**Point defects in crystals that contain indium: change in volume per atom and density of states near the Fermi level**

We ran PBEsol calculations in the unnamed plane-wave code for 11 point defects in crystals that contain indium, and the table gives their change in volume per atom and density of states near the Fermi level.

| crystal | crystal structure | defect | change in volume (%) | DOS within 0.4 eV of the Fermi level (states/eV per atom) |
|---|---|---|---|---|
| Nb3In | Pm-3n | Ti-doped, cell of 32 atoms | -0.091 | 1.28 |
| InPt7 | Fm-3m | Cd-doped, cell of 64 atoms | -0.102 | 1.14 |
| Ti2In5 | P4/mbm | 25% Zr | 2.566 | 0.64 |
| In | I4/mmm | Pt-doped, cell of 32 atoms | -1.080 | 0.44 |
| Sc3InN | Pm-3m | C-doped, cell of 40 atoms | 0.723 | 0.43 |
| In2Pt | antifluorite | Ge-doped, cell of 24 atoms | -1.078 | 0.42 |
| In2FeS4 | spinel | Br-doped, cell of 28 atoms | 1.480 | 0.41 |
| Ca4In2N | I4_1/amd | C-doped, cell of 28 atoms | 1.986 | 0.41 |
| In3Au4Sn3 | P3m1 | 8.33% Pt | -0.987 | 0.35 |
| In2Au | antifluorite | Ag-doped, cell of 24 atoms | -0.915 | 0.34 |
| In3Sb2P | P3m1 | Hg-doped, cell of 24 atoms | -0.682 | 0.14 |

For these crystals, the change in volume per atom and the density of states near the Fermi level show no evident connection. For the density of states near the Fermi level, the two ends of the table are Hg-doped In3Sb2P at 0.14 states/eV per atom and Ti-doped Nb3In at 1.28 states/eV per atom.